## Computed formation energy, mean nearest-neighbour distance and maximum atomic spin moment for crystals of space group Cmmm

This table covers 16 crystals of space group Cmmm. Its columns give the formation energy, mean nearest-neighbour distance and maximum atomic spin moment, computed with PBEsol using VASP 6.6.1. Keep in mind that the mean atomic mass is not computed. It is fixed by the formula.

| crystal | formation energy (eV/atom) | mean nearest-neighbour distance (Å) | mean atomic mass (u) | max. spin moment of an atom (μB) |
|---|---|---|---|---|
| NaMnF4 | −2.544 | 1.9545 | 25.7 | 3.656 |
| BaCr3O4 | −1.662 | 2.0605 | 44.7 | 3.201 |
| Mn2Co2N | −0.178 | 1.8808 | 48.3 | 2.353 |
| Mn2Zn2N | −0.085 | 1.9898 | 50.9 | 1.735 |
| Fe5Co3Ni2 | 0.018 | 2.4554 | 57.3 | 2.516 |
| Fe4Co3Ni | 0.010 | 2.4191 | 57.4 | 2.681 |
| MnNi5 | −0.054 | 2.4520 | 58.1 | 3.071 |
| Fe9NiSn2 | 0.075 | 2.5379 | 66.6 | 2.365 |
| Mn2Ni9Pt | −0.063 | 2.4715 | 69.4 | 3.148 |
| Fe2Ni9Pt | −0.064 | 2.4483 | 69.6 | 2.817 |
| Al4CoPtRh2 | −0.927 | 2.5345 | 71.0 | 0.250 |
| ZrMnGa2 | −0.325 | 2.6742 | 71.4 | 2.729 |
| Fe9PtSn2 | 0.031 | 2.5875 | 77.9 | 2.368 |
| Fe2CoSn3 | −0.084 | 2.5741 | 87.8 | 1.491 |
| TlFe2 | 0.587 | 2.5630 | 105.4 | 2.330 |
| CoW7 | 0.122 | 2.6836 | 168.2 | 1.298 |

CoW7 has the largest mean nearest-neighbour distance here, 2.6836 Å. Mn2Co2N has the smallest, 1.8808 Å. Put the mean atomic mass next to the mean nearest-neighbour distance. Where the mean atomic mass is higher, the mean nearest-neighbour distance is mostly larger as well. Compare TlFe2 with ZrMnGa2. The mean atomic mass is 105.4 u for TlFe2 and 71.4 u for ZrMnGa2. The mean nearest-neighbour distance is 2.5630 Å for TlFe2 and 2.6742 Å for ZrMnGa2. So here the trend breaks, since the mean nearest-neighbour distance of TlFe2 is smaller.